**Elastic constant C12, band gap, Debye temperature and elastic constant C13 for a set of crystals of space group I-42d**

This table holds 10 crystals of space group I-42d. For each one it gives the elastic constant C12, band gap, Debye temperature and elastic constant C13, as calculated with LDA in SIESTA.

<table>
<tr><th>crystal</th><th>C12 (GPa)</th><th>band gap (eV)</th><th>elastic Debye temperature (K)</th><th>C13 (GPa)</th></tr>
<tr><td>CO2</td><td>-14.6</td><td>7.470</td><td>1060.6</td><td>139</td></tr>
<tr><td>MgSiN2</td><td>89.3</td><td>3.388</td><td>830.9</td><td>157</td></tr>
<tr><td>ZnSnAs2</td><td>50.0</td><td>0.000</td><td>274.4</td><td>49</td></tr>
<tr><td>AgGaS2</td><td>72.6</td><td>1.082</td><td>251.3</td><td>68</td></tr>
<tr><td>AlAgTe2</td><td>50.7</td><td>1.257</td><td>197.9</td><td>50</td></tr>
<tr><td>GaAgTe2</td><td>51.1</td><td>0.272</td><td>190.3</td><td>50</td></tr>
<tr><td>AlAuTe2</td><td>55.4</td><td>0.375</td><td>178.8</td><td>55</td></tr>
<tr><td>GaAuTe2</td><td>55.2</td><td>0.000</td><td>173.3</td><td>53</td></tr>
<tr><td>InAgSe2</td><td>60.0</td><td>0.000</td><td>172.3</td><td>58</td></tr>
<tr><td>TlCuTe2</td><td>42.9</td><td>0.000</td><td>164.3</td><td>42</td></tr>
</table>

As a rule, the band gap is larger where the Debye temperature is higher. The rule does not always hold. AlAuTe2 and ZnSnAs2 are a counterexample. With 274.4 K against 178.8 K, ZnSnAs2 has the higher Debye temperature. But its band gap is smaller: 0.000 eV, against 0.375 eV for AlAuTe2.

Expect the LDA band gaps to be somewhat smaller than measured values, as is usual.